For 18 crystals that contain manganese, the maximum atomic spin moments listed here were obtained from calculations with WC, carried out in SIESTA. Before these calculations, the structures were relaxed with a different method, PBEsol. Unlike the other columns, the mean atomic mass requires no calculation, being fixed by the formula.

```
crystal            max. spin moment of an atom (μB)  mean atomic mass (u)
Cs2MnS2 (Ibam)                                4.281                    77
MnAuSb (I-4m2)                                4.349                   125
MnFeNi9Pt (Amm2)                              3.130                    70
MnFeNi2 (P-6m2)                               2.343                    57
MnZnGe (P4/nmm)                               2.106                    64
MnNi6Pt (P4/mmm)                              3.197                    75
Mn2As (P4/nmm)                                3.036                    62
MnFe2Ni9 (P4/mmm)                             3.284                    58
MnPdSb (I-4m2)                                4.203                    94
MnNiSb (I-4m2)                                3.868                    78
ScMnCo (Imma)                                 0.997                    53
Nb4MnC2S4 (P2/m)                              1.793                    53
MnTe (Cmcm)                                   3.840                    91
ZrMnO3 (R-3)                                  4.471                    39
MnCuSb (I-4m2)                                4.119                    80
MnCr2O4 (I4_1md)                              4.262                    32
TiMn2O4 (spinel)                              4.394                    32
Mn2SnS4 (Cmmm)                                4.248                    51
```

The largest maximum atomic spin moment in the table belongs to ZrMnO3 (4.471 μB). The smallest is that of ScMnCo (0.997 μB). No clear relation between the mean atomic mass and the maximum atomic spin moment can be discerned in this table. Averaged over the 3 crystals that contain oxygen, the maximum atomic spin moment amounts to 4.376 μB. For the others, the average is 3.253 μB.